Below are 10 crystals of three elements with their volume per atom and formation energy. We computed them with PBE+U, using VASP 6.6.1. The column with mean atomic mass needs no calculation. The formula fixes it.

| crystal | structure | mean atomic mass (u) | volume per atom (Å³) | formation energy (eV/atom) |
|---|---|---|---|---|
| Li4FeF7 | F-43m | 18.0 | 12.31 | −3.035 |
| NaVF5 | Pnma | 24.1 | 15.03 | −3.090 |
| V2FeF9 | P-3m1 | 27.4 | 15.14 | −3.043 |
| KFeF4 | Cmcm | 28.5 | 16.03 | −2.874 |
| ZnNi4O5 | C2/m | 38.0 | 9.52 | −1.316 |
| Rb3FeF6 | Fm-3m | 42.6 | 19.74 | −2.923 |
| GdCoB4 | Pbam | 43.2 | 9.70 | −0.529 |
| CrSbO3 | R3c | 44.4 | 12.85 | −1.955 |
| MnWO5 | P4/n | 45.5 | 12.67 | −1.742 |
| Pm4GdAl15 | R-3m | 57.1 | 20.33 | −0.408 |

Where the formation energy is higher, the mean atomic mass is usually higher too. Compare ZnNi4O5 and CrSbO3. ZnNi4O5 has a higher formation energy (−1.316 eV/atom, against −1.955 eV/atom for CrSbO3), but a lower mean atomic mass (38.0 u, against 44.4 u). The 5 crystals that contain fluorine have a mean formation energy of −2.993 eV/atom. For the others, the mean is −1.190 eV/atom. Pm4GdAl15 has the highest formation energy, at −0.408 eV/atom. NaVF5 has the lowest formation energy, at −3.090 eV/atom.